Change in volume per atom and distance to the site's neighbours of point defects in crystals that contain tellurium

For this table I ran the unnamed code with r2SCAN+rVV10 on 9 point defects in crystals that contain tellurium and took their change in volume per atom and distance to the site's neighbours from the output.

```
crystal,crystal structure,defect,change in volume (%),mean distance to neighbours (Å)
Sb2TeSe2,R3m,"Pb-doped, cell of 35 atoms",0.4,3.0455
Mo2Te3S,Cm,8.33% P,-2.8,2.4087
MoTe2,P6_3/mmc,"Cu-doped, cell of 24 atoms",0.8,2.7190
SnSb4Te7,P-3m1,"Pb-doped, cell of 36 atoms",0.0,3.2090
HgTe,zinc blende,"Rh-doped, cell of 32 atoms",-2.0,2.5501
Al4TeSeS2,P3m1,"Sn-doped, cell of 32 atoms",-0.3,2.7478
Ge2Sb2Te5,P-3m1,"Au-doped, cell of 36 atoms",-0.3,2.6599
SiTe2,CdI2 type,"Ni-doped, cell of 27 atoms",-1.6,2.6050
PbTe,rock salt,"P-doped, cell of 32 atoms",-0.5,3.1239
```

Where the change in volume per atom is larger, the distance to the site's neighbours is mostly larger as well. Cu-doped MoTe2 and P-doped PbTe don't fit the trend. Although Cu-doped MoTe2 has the larger change in volume per atom (0.8 % versus −0.5 %), its distance to the site's neighbours is smaller: 2.7190 Å against 3.1239 Å. Of all the crystals here, Pb-doped SnSb4Te7 has the largest distance to the site's neighbours, 3.2090 Å, and Mo2Te3S with 8.33% P the smallest distance to the site's neighbours, 2.4087 Å. If I take only the 3 crystals that contain antimony, the distance to the site's neighbours averages 2.9715 Å. The others average 2.6924 Å.